This table contains calculated effective hole mass, effective electron mass and maximum atomic spin moment for 6 crystals that contain oxygen. Method: PBE. Code: CP2K. The mean atomic mass is not a calculated result. It follows from the chemical formula.

```
crystal               hole mass (mₑ)  mean atomic mass (u)  electron mass (mₑ)  max. spin moment of an atom (μB)
ScFeO3 (R32)                   1.606                  29.8               4.343                             4.197
FeSbO3 (R3c)                   1.914                  45.1               4.125                             3.939
LaAl2FeO6 (R32)                1.325                  34.5               1.632                             4.128
Cr2BiAsO6 (R3)                 1.039                  48.4               0.912                             3.107
Ba4Nb2AlFeO12 (Amm2)           1.437                  50.5               0.686                             4.115
Sr2MnHgO4 (P4/mmm)             2.293                  61.8               0.423                             2.676
```

The table shows a broad inverse relation between maximum atomic spin moment and mean atomic mass: a larger maximum atomic spin moment usually accompanies a lower mean atomic mass. The trend does not hold for Ba4Nb2AlFeO12 relative to FeSbO3: maximum atomic spin moment 4.115 μB against 3.939 μB, mean atomic mass 50.5 u against 45.1 u. The crystal with the larger maximum atomic spin moment thus has the higher mean atomic mass. LaAl2FeO6 (maximum atomic spin moment 4.128 μB) and Ba4Nb2AlFeO12 (maximum atomic spin moment 4.115 μB) are nearly equal in maximum atomic spin moment but not in mean atomic mass, which is 34.5 u for LaAl2FeO6 and 50.5 u for Ba4Nb2AlFeO12.